Using MACE with MACE-MPA-0, we computed surface energy and mean nearest-neighbour distance for 10 films with (10-10) faces. The values follow.

| crystal | crystal structure | film | surface energy (J/m²) | mean nearest-neighbour distance (Å) |
|---|---|---|---|---|
| TiCrC2(10-10) | R-3m | 3.4 Å | 2.6 | 1.985 |
| Ni2Pd(10-10) | CdI2 type | 11.4 Å | 1.8 | 2.465 |
| ScHf3(10-10) | P6_3/mmc | 11.1 Å | 1.5 | 3.049 |
| CoNi2Si6(10-10) | P-3m1 | 13.1 Å | 1.4 | 2.298 |
| Pd6SiGe2(10-10) | P-62m | 5.8 Å | 1.2 | 2.497 |
| AlGaCu2O4(10-10) | P-3m1 | 7.6 Å | 0.8 | 1.880 |
| ScTe(10-10) | NiAs type | 14.0 Å | 0.6 | 2.905 |
| MgS(10-10) | wurtzite | 10.5 Å | 0.5 | 2.403 |
| PtTe2(10-10) | CdI2 type | 3.5 Å | 0.3 | 2.654 |
| CuCl(10-10) | wurtzite | 16.6 Å | -0.1 | 2.303 |

With 2.6 J/m², TiCrC2(10-10) tops the table in surface energy. At the bottom is CuCl(10-10), with -0.1 J/m². No clear link between the mean nearest-neighbour distance and the surface energy appears here. Although CoNi2Si6(10-10) and CuCl(10-10) nearly match in mean nearest-neighbour distance (2.298 Å against 2.303 Å), their surface energies are clearly apart, 1.4 J/m² against -0.1 J/m².